Lattice parameter a, formation energy, net spin moment per atom and Fermi velocity of crystals of the Cu3Au type

We calculated the lattice parameter a, formation energy, net spin moment per atom and Fermi velocity of 11 crystals of the Cu3Au type with r2SCAN, using the unnamed code, and the results are collected in the following table.

| crystal | a (Å) | formation energy (eV/atom) | net moment per atom (μB) | mean Fermi velocity (×10⁵ m/s) |
|---|---|---|---|---|
| FeCu3 | 3.6172 | 0.22 | 0.8 | 2.172 |
| MnFe3 | 3.7130 | 0.13 | 3.0 | 4.196 |
| TiCu3 | 3.7410 | 0.12 | 0.4 | 2.742 |
| TmMg3 | 4.6909 | 0.05 | 0.4 | 1.862 |
| VAu3 | 4.0900 | 0.00 | 0.9 | 3.369 |
| MnCo3 | 3.6077 | 0.00 | 2.3 | 3.261 |
| Fe3As | 3.7065 | -0.06 | 2.1 | 5.386 |
| Al3Mo | 3.9230 | -0.16 | 0.3 | 5.767 |
| MnNi3 | 3.5488 | -0.21 | 1.4 | 4.263 |
| Nd3Tl | 4.9747 | -0.35 | 2.9 | 1.425 |
| VPt3 | 3.8981 | -0.52 | 0.3 | 3.153 |

The lattice parameter a and the formation energy appear to be unrelated in this table. Among the crystals considered, FeCu3 has the highest formation energy (0.22 eV/atom) and VPt3 the lowest (-0.52 eV/atom).